## Crystals of space group Pbcn: band gap and volume per atom

All band gap and volume per atom values in the following table come from r2SCAN calculations in VASP. The table covers 8 crystals of space group Pbcn.

| crystal | band gap (eV) | volume per atom (Å³) |
|---|---|---|
| Al2O3 | 6.6 | 8.3 |
| Ga2O3 | 3.2 | 9.5 |
| W2C | 0.0 | 12.4 |
| PbO2 | 0.0 | 13.8 |
| La2O3 | 4.4 | 17.2 |
| TiSe2 | 0.2 | 22.1 |
| CdCl2 | 3.2 | 24.7 |
| CaCl2 | 6.2 | 27.8 |

Band gap does not follow volume per atom here in any way I can make out.